**Young's modulus, band gap and longitudinal speed of sound of crystals that contain phosphorus**

Values of Young's modulus, band gap and longitudinal speed of sound are given for 16 crystals that contain phosphorus. All were obtained from optB88-vdW calculations performed with CP2K.

| crystal | Young's modulus (GPa) | band gap (eV) | longitudinal speed of sound (km/s) |
|---|---|---|---|
| La4PTe3 (Pm-3m) | 73 | 0.0 | 4.04 |
| AlIn2Sb2P (I-4m2) | 63 | 0.0 | 4.09 |
| AlGa3Sb3P (R3m) | 78 | 0.0 | 4.41 |
| ZnGeSbP (I2_12_12_1) | 78 | 0.0 | 4.47 |
| Al3GaSb3P (R3m) | 82 | 0.3 | 4.88 |
| AlGaSbP (Pmm2) | 93 | 0.2 | 5.17 |
| ZnGeP2 (I-42d) | 106 | 1.0 | 5.68 |
| TaP (I4_1md) | 293 | 0.0 | 5.69 |
| TaP (WC type) | 309 | 0.0 | 5.76 |
| Ag2AsPN4 (I-4) | 151 | 1.0 | 5.88 |
| PtP2 (Pa-3) | 288 | 1.0 | 6.08 |
| Al4As3P (P-43m) | 109 | 1.6 | 6.25 |
| Al3BAs2P2 (P3m1) | 125 | 0.6 | 6.86 |
| GaBP2 (P-4m2) | 197 | 0.5 | 7.70 |
| AlP (zinc blende) | 126 | 1.8 | 8.05 |
| BP (wurtzite) | 366 | 1.3 | 11.34 |

BP has the highest Young's modulus in the table, 366 GPa. The lowest value, 63 GPa, belongs to AlIn2Sb2P. In general, the longitudinal speed of sound is higher where the Young's modulus is higher.

TaP (I4_1md) and Al3BAs2P2 are one exception. TaP (I4_1md) has the higher Young's modulus of the two, 293 GPa compared with 125 GPa, while its longitudinal speed of sound, 5.69 km/s, is lower than that of Al3BAs2P2, 6.86 km/s. The mean Young's modulus is 79 GPa for the 5 crystals that contain antimony and 195 GPa for the rest.